Here are calculated values for 13 sulfur vacancies, covering defect formation energy, density of states near the Fermi level and outward shift of the neighbours, obtained with r2SCAN+D3(BJ) using the unnamed plane-wave code.

| crystal | crystal structure | defect | defect formation energy (eV) | DOS within 0.4 eV of the Fermi level (states/eV per atom) | mean outward shift of neighbours (Å) |
|---|---|---|---|---|---|
| Ta2W2TeS7 | P3m1 | S vacancy (site 5 of 7), cell of 35 atoms | 3.097 | 0.293 | 0.2 |
| Pt3SnSe6S2 | P3m1 | S vacancy (next to 3 Sn), cell of 35 atoms | 1.821 | 0.106 | 0.1 |
| Sc3S2 | R-3m | S vacancy, cell of 34 atoms | 0.305 | 0.767 | 0.0 |
| Ta2PdSe3S3 | Cm | S vacancy (site 3 of 3), cell of 26 atoms | 2.751 | 0.169 | 0.0 |
| Zr3Te2S4 | P3m1 | S vacancy (site 2 of 4), cell of 35 atoms | 4.392 | 0.305 | 0.0 |
| TaWMoS6 | P3m1 | S vacancy (site 1 of 6), cell of 35 atoms | 3.053 | 0.141 | 0.2 |
| GeSeS | P-3m1 | S vacancy, cell of 53 atoms | 1.508 | 0.204 | 0.3 |
| Ta3NbSeS7 | P3m1 | S vacancy (site 6 of 7), cell of 35 atoms | 2.810 | 0.553 | 0.2 |
| TaWMo2S8 | Imm2 | S vacancy (site 2 of 4), cell of 23 atoms | 3.541 | 0.281 | 0.0 |
| NbWMo2S8 | Cm | S vacancy (site 6 of 8), cell of 23 atoms | 3.152 | 0.228 | 0.0 |
| NbW3S8 | Pmm2 | S vacancy (site 3 of 4), cell of 23 atoms | 3.392 | 0.201 | -0.1 |
| ZrHf2Nb2S10 | Cm | S vacancy (site 4 of 10), cell of 29 atoms | 2.865 | 0.227 | 0.3 |
| TiTaMo2S8 | Pmm2 | S vacancy (next to 2 Mo and 1 Ti), cell of 23 atoms | 2.473 | 0.391 | 0.2 |

The density of states near the Fermi level spans from 0.106 states/eV per atom for the S vacancy in Pt3SnSe6S2 up to 0.767 states/eV per atom for the S vacancy in Sc3S2. Comparing the outward shift of the neighbours with the density of states near the Fermi level row by row, no consistent pattern shows up.

Each defect is neutral, and its energy is computed for atoms exchanged with the pure elements.